**Computed distance to the site's neighbours and change in volume per atom of point defects in crystals that contain magnesium**

For 8 point defects in crystals that contain magnesium, I calculated the distance to the site's neighbours and change in volume per atom with r2SCAN, using GPAW. The values are collected below.

| crystal | crystal structure | defect | mean distance to neighbours (Å) | change in volume (%) |
|---|---|---|---|---|
| MgZn2CdO4 | Pm | 25% N | 2.050 | 0.4 |
| MgCr2O4 | I4_1/amd | Bi-doped, cell of 28 atoms | 2.183 | 5.7 |
| MgO | rock salt | 12.5% F | 2.213 | 6.4 |
| Y4MgZnS8 | F-43m | 12.5% P | 2.345 | 0.9 |
| Mg2Cd4Se3S3 | P-3m1 | 25% Ag | 2.743 | -1.3 |
| Li2Mg2BiAs | P-4m2 | 12.5% Sn | 2.811 | -0.3 |
| MgSn2Pb3Se6 | P3m1 | 16.7% Sb | 2.920 | -0.5 |
| Mg2Pb4SeS5 | P3m1 | Au-doped, cell of 36 atoms | 2.950 | -1.3 |

At the upper end of the distance to the site's neighbours values is Au-doped Mg2Pb4SeS5 with 2.950 Å. At the lower end is MgZn2CdO4 with 25% N with 2.050 Å. The distance to the site's neighbours and the change in volume per atom broadly move in opposite directions. Crystals with a larger distance to the site's neighbours mostly have a smaller change in volume per atom.

Compare MgO with 12.5% F with MgZn2CdO4 with 25% N. The distance to the site's neighbours is 2.213 Å for MgO with 12.5% F and 2.050 Å for MgZn2CdO4 with 25% N, so it is larger for MgO with 12.5% F, yet the change in volume per atom of MgO with 12.5% F, 6.4 %, is larger than the 0.4 % of MgZn2CdO4 with 25% N. For the 3 crystals that contain oxygen, the distance to the site's neighbours averages 2.149 Å. The remaining crystals average 2.754 Å.